# Results: density and band gap for crystals of four elements

I ran PBE+D3 calculations in GPAW for 15 crystals of four elements and collected their density and band gap in the table below.

```
crystal     structure  density (g/cm³)  band gap (eV)
GaInSbP           R3m            5.082           0.00
AlGaInAs3        P3m1            4.815           0.00
ZnHgTeSe         Pmm2            6.873           0.00
AlGaIn2As4       Pmm2            5.023           0.21
Zn3HgSe2S2       P3m1            5.711           0.23
AlGa2InAs4      P-4m2            4.893           0.34
Ga4SbAs2P       I-42m            5.005           0.38
GaInSeS          P3m1            4.749           0.63
Zn3CdSe2S2       P3m1            4.932           0.81
AlGaIn2S6          R3            4.303           0.87
Zn4Te2SeS       P-42m            5.323           1.00
AlGaAsP        Pmc2_1            3.822           1.10
MgZn3Se2S2       P3m1            4.219           1.58
Li2ZnGe2O6         P2            3.321           2.75
CsKMg2F6        Fm-3m            3.896           6.70
```

On the whole, the band gap is smaller where the density is higher. One pair that does not fit is Zn4Te2SeS (density 5.323 g/cm³, band gap 1.00 eV) and AlGaInAs3 (density 4.815 g/cm³, band gap 0.00 eV). The density of Zn4Te2SeS is higher, and still its band gap is larger. ZnHgTeSe has the highest density in the table, 6.873 g/cm³, and Li2ZnGe2O6 has the lowest density, 3.321 g/cm³. Mean density: 5.301 g/cm³ for the 6 crystals that contain selenium, 4.462 g/cm³ for the others. For AlGaAsP I get a density of 3.822 g/cm³ and for CsKMg2F6 one of 3.896 g/cm³, so nearly the same. Their band gaps, 1.10 eV and 6.70 eV, are clearly apart.

The band gaps are PBE+D3 values, and these are usually smaller than measured ones.